I used Quantum ESPRESSO with PBEsol to calculate the density of states near the Fermi level and formation energy of 7 crystals of three elements. The table collects the results. I did not calculate the mean atomic mass. It follows directly from the formula of each crystal.

| crystal | mean atomic mass (u) | DOS within 0.2 eV of the Fermi level (states/eV per atom) | formation energy (eV/atom) |
|---|---|---|---|
| Li2CuN (P3m1) | 22.9 | 0.1 | -0.21 |
| Al2NiRh (Heusler) | 53.9 | 0.6 | -0.82 |
| Si2Ge5C (P3m1) | 53.9 | 0.1 | 0.33 |
| CoNiGe4 (R-3m) | 68.0 | 0.3 | -0.22 |
| NbWC (P3m1) | 96.3 | 0.4 | -0.36 |
| Ir2SiGe (P2_1/m) | 121.3 | 0.5 | -0.53 |
| GeSn2Pb7 (Imm2) | 176.0 | 0.2 | 0.26 |

The formation energy of Si2Ge5C, 0.33 eV/atom, is the highest in the table, and that of Al2NiRh, -0.82 eV/atom, is the lowest. As a rule, the density of states near the Fermi level falls as the formation energy rises in this table, though not in every case. The tendency does not hold for GeSn2Pb7 and Li2CuN. The formation energy of GeSn2Pb7 is higher (0.26 eV/atom against -0.21 eV/atom), but its density of states near the Fermi level (0.2 states/eV per atom) is higher than that of Li2CuN (0.1 states/eV per atom). Averaged over the 4 crystals that contain germanium, the formation energy is -0.04 eV/atom. For the rest it is -0.46 eV/atom.